The table lists the densities of states near the Fermi level of 8 crystals that contain carbon, calculated with LAK in VASP. Structures: relaxed with PBEsol before the calculations reported here. The mean atomic mass follows directly from the formula and is not a calculated value.

| crystal | structure | DOS within 0.2 eV of the Fermi level (states/eV per atom) | mean atomic mass (u) |
|---|---|---|---|
| TaSi4C5 | R3m | 0.218 | 35.33 |
| TiNbAlC | P-3m1 | 0.276 | 44.94 |
| InAgB2C2 | P-3m1 | 0.162 | 44.72 |
| TiAlMoC | P-6m2 | 0.499 | 45.70 |
| Si2GeC | P3m1 | 0.139 | 35.20 |
| Ti4AlSnC2 | P-6m2 | 0.320 | 45.15 |
| HfNbC | R3m | 0.594 | 94.47 |
| GeC | Cm | 0.146 | 42.32 |

Crystals with a higher mean atomic mass mostly have a higher density of states near the Fermi level. InAgB2C2 and TaSi4C5 go against it. Although the mean atomic mass of InAgB2C2 (44.72 u) is higher than that of TaSi4C5 (35.33 u), its density of states near the Fermi level (0.162 states/eV per atom) is lower than the 0.218 states/eV per atom of TaSi4C5. The highest density of states near the Fermi level belongs to HfNbC, at 0.594 states/eV per atom, and the lowest density of states near the Fermi level to Si2GeC, at 0.139 states/eV per atom. With almost equal mean atomic mass, 44.94 u for TiNbAlC and 45.70 u for TiAlMoC, the two still differ clearly in density of states near the Fermi level, 0.276 states/eV per atom against 0.499 states/eV per atom.